The following data cover 8 films that contain germanium. For each crystal they give the surface energy, electron affinity and minimum direct gap, calculated with PBE+D3 in CP2K.

```
crystal           crystal structure    film  surface energy (J/m²)  electron affinity (eV)  minimum direct gap (eV)
BaGeF6(11-20)                  R-3m  11.2 Å                   0.36                     3.6                     5.39
SiGeO4(010)                      Pc   5.1 Å                   0.83                     4.2                     4.08
GeO2(001)                  P4_12_12   9.0 Å                   1.50                     5.9                     2.04
Ge3N4(0001)                  P6_3/m   6.2 Å                   2.04                     5.1                     1.00
Si2GeSnC2(11-20)               P3m1   3.5 Å                   0.80                     4.0                     0.80
GeSnO4(010)                    Cmmm  10.0 Å                   1.27                     6.5                     0.67
Ge2SnPb(11-20)                 P3m1   4.5 Å                   0.58                     4.3                     0.43
Si2Ge3C(100)                   Imm2   3.6 Å                   0.89                     4.5                     0.25
```

Crystals with a larger electron affinity tend to have a higher surface energy. One exception concerns GeSnO4(010) and Ge3N4(0001). Of the two, GeSnO4(010) has the larger electron affinity, at 6.5 eV compared with 5.1 eV. Its surface energy of 1.27 J/m² is nevertheless lower than the 2.04 J/m² found for Ge3N4(0001).

Across the table, the electron affinity is largest for GeSnO4(010) and smallest for BaGeF6(11-20). The two values are 6.5 eV and 3.6 eV. Crystals that contain oxygen number 3 in this table. Their mean electron affinity is 5.5 eV, compared with 4.3 eV for the others.